Density of states near the Fermi level and work function of films that contain aluminium: calculated values

The table lists the density of states near the Fermi level and work function of 15 films that contain aluminium, which I calculated with PBEsol in VASP. The calculations start from structures previously relaxed with PBE.

| crystal | crystal structure | film | DOS within 0.2 eV of the Fermi level (states/eV per atom) | work function (eV) |
|---|---|---|---|---|
| AlRu(110) | – | 11 Å, Al at the surface | 0.994 | 4.810 |
| NbAlRu2(110) | Heusler | 4.4 Å | 0.845 | 4.697 |
| Al4CuRu(11-20) | R-3m | 4.1 Å | 0.770 | 4.401 |
| TiAlAgRu(110) | F-43m | 6.6 Å | 0.761 | 4.471 |
| TiTaAl4(010) | Amm2 | 3.9 Å | 0.725 | 4.224 |
| TiNbAl4(010) | Amm2 | 7.8 Å | 0.700 | 4.314 |
| VAl3(100) | I4/mmm | 9.4 Å | 0.643 | 4.466 |
| Al2Ni(001) | Immm | 8.0 Å | 0.568 | 4.162 |
| NbAl3Pt2(110) | Pmc2_1 | 11.2 Å | 0.561 | 4.556 |
| MnAl2Cu(110) | P4/mmm | 6.0 Å | 0.527 | 4.650 |
| AlNi(110) | CsCl type | 10.2 Å | 0.490 | 4.838 |
| CaAlSi(11-20) | P-6m2 | 10.5 Å | 0.467 | 4.123 |
| Al2NiCu(110) | P4/mmm | 8.3 Å | 0.376 | 4.780 |
| AlRh(110) | CsCl type | 10.6 Å | 0.361 | 4.959 |
| NaAlGe(100) | P4/nmm | 10.5 Å | 0.183 | 3.542 |

There is no clear pattern connecting the work function with the density of states near the Fermi level in these data. At the top of the range in work function is AlRh(110) with 4.959 eV, at the bottom NaAlGe(100) with 3.542 eV.